# Computed values for crystals of the CsCl type: volume per atom, longitudinal speed of sound and Poisson's ratio

Below, 10 crystals of the CsCl type are compared by their volume per atom, longitudinal speed of sound and Poisson's ratio, each calculated with LDA as implemented in VASP.

| crystal | volume per atom (Å³) | longitudinal speed of sound (km/s) | Poisson's ratio |
|---|---|---|---|
| ScCd | 20.4 | 4.6 | 0.3067 |
| SrHg | 28.8 | 2.8 | 0.2870 |
| FeCo | 10.5 | 6.5 | 0.3266 |
| TaNb | 17.4 | 4.6 | 0.3874 |
| KCl | 24.1 | 4.4 | 0.2688 |
| MgAg | 17.0 | 4.4 | 0.3175 |
| LiMg | 18.9 | 6.3 | 0.2306 |
| MgTl | 22.8 | 2.5 | 0.4354 |
| NbV | 15.0 | 5.2 | 0.4658 |
| TiRu | 13.8 | 6.7 | 0.2945 |

In this set the volume per atom and the longitudinal speed of sound pull in opposite directions: where the volume per atom is larger, the longitudinal speed of sound is mostly lower. Not every crystal follows this pattern. Compare ScCd and MgAg, whose volume per atom values are 20.4 Å³ and 17.0 Å³, respectively. Although the volume per atom of ScCd is larger, its longitudinal speed of sound (4.6 km/s) is higher than that of MgAg (4.4 km/s). Of all entries, TiRu shows the highest longitudinal speed of sound, 6.7 km/s, and MgTl the lowest, 2.5 km/s.